I ran PET-OMat-S calculations in UPET 0.3.1 for 12 crystals that contain aluminium, and the table gives their bulk modulus and Debye temperature. Unlike the other columns, the mean atomic mass follows from the formula alone and needs no calculation.

```
crystal       structure  bulk modulus (GPa)  elastic Debye temperature (K)  mean atomic mass (u)
GaAlN2             R-3m               213.7                          822.8                 31.18
Al5CoNi2PtRu       Amm2               171.6                          428.0                 60.74
ScAl3N4           P-43m               170.4                          741.5                 22.74
Al2Ni3Cu2Rh        Fmm2               165.6                          399.7                 57.51
Al3NiCuRu          P4mm               151.7                          484.8                 50.71
MgAlPt2            P2_1               144.4                          268.4                110.36
Al2CoCu          I4/mmm               144.2                          482.5                 44.11
AlIn2N3              Cm               138.8                          475.0                 49.77
Ti2TaNbAl12        Pmmm               113.0                          570.8                 43.34
Al2In7Ni6            R3               100.0                          323.6                 80.66
Al8GaInP10           Pm                79.0                          484.1                 35.51
Li2AlGaTe4          I-4                27.2                          192.7                 77.62
```

- At the top of the Debye temperature range is GaAlN2 with 822.8 K, and at the bottom is Li2AlGaTe4 with 192.7 K.
- The mean atomic mass and the Debye temperature tend to move in opposite directions in this set.
- Against this trend, Al3NiCuRu has a Debye temperature of 484.8 K, which is higher than the 482.5 K of Al2CoCu, although its mean atomic mass of 50.71 u is higher than the 44.11 u of Al2CoCu.
- The 3 crystals that contain nitrogen have a mean Debye temperature of 679.8 K, the others a mean of 403.8 K.